## A table of maximum gap near the Fermi level and defect formation energy for point defects in crystals that contain nitrogen

For 11 point defects in crystals that contain nitrogen, the following table gives the maximum gap near the Fermi level and defect formation energy as calculated with PBE in VASP 6.6.1.

| crystal | crystal structure | defect | max. gap near the Fermi level (eV) | defect formation energy (eV) |
|---|---|---|---|---|
| Sc3AlN4 | C2/m | Al-on-Sc antisite (site 2 of 2), cell of 32 atoms | 0.484 | 1.826 |
| AlBN2 | Cm | B-on-Al antisite (4-fold site), cell of 32 atoms | 2.267 | 1.254 |
| Sc5InN6 | P2/m | Sc vacancy (site 1 of 3), cell of 23 atoms | 1.124 | 9.202 |
| Sc2GaN3 | P3m1 | Ga-on-Sc antisite (site 2 of 4), cell of 36 atoms | 2.022 | 2.683 |
| AlN | wurtzite | N interstitial, cell of 37 atoms | 1.962 | 7.660 |
| GaIn5N6 | P3m1 | N vacancy (site 3 of 6), cell of 35 atoms | 0.349 | 1.275 |
| MgGeN2 | R-3m | Mg vacancy, cell of 27 atoms | 2.358 | 4.947 |
| ZnAl6SiN8 | Pm | Zn-on-N antisite (site 5 of 6), cell of 32 atoms | 1.413 | 9.536 |
| Si2N2O | Cmc2_1 | O vacancy, cell of 29 atoms | 4.391 | 5.492 |
| BC2N | Pmm2 | C vacancy (next to 2 B and 2 C), cell of 31 atoms | 0.540 | 5.364 |
| AlGa3In2N6 | Pm | Al-on-Ga antisite (site 3 of 3), cell of 24 atoms | 0.633 | −1.706 |

We looked for a connection between the maximum gap near the Fermi level and the defect formation energy in these data, but there is no clear one. Of all the crystals in the table, the O vacancy in Si2N2O has the largest maximum gap near the Fermi level at 4.391 eV, while the N vacancy in GaIn5N6 has the smallest maximum gap near the Fermi level at 0.349 eV. On average, the maximum gap near the Fermi level is 0.702 eV for the 3 crystals that contain indium and 1.930 eV for the rest. We treat the defects as neutral, with energies given for exchange of atoms with the pure elements.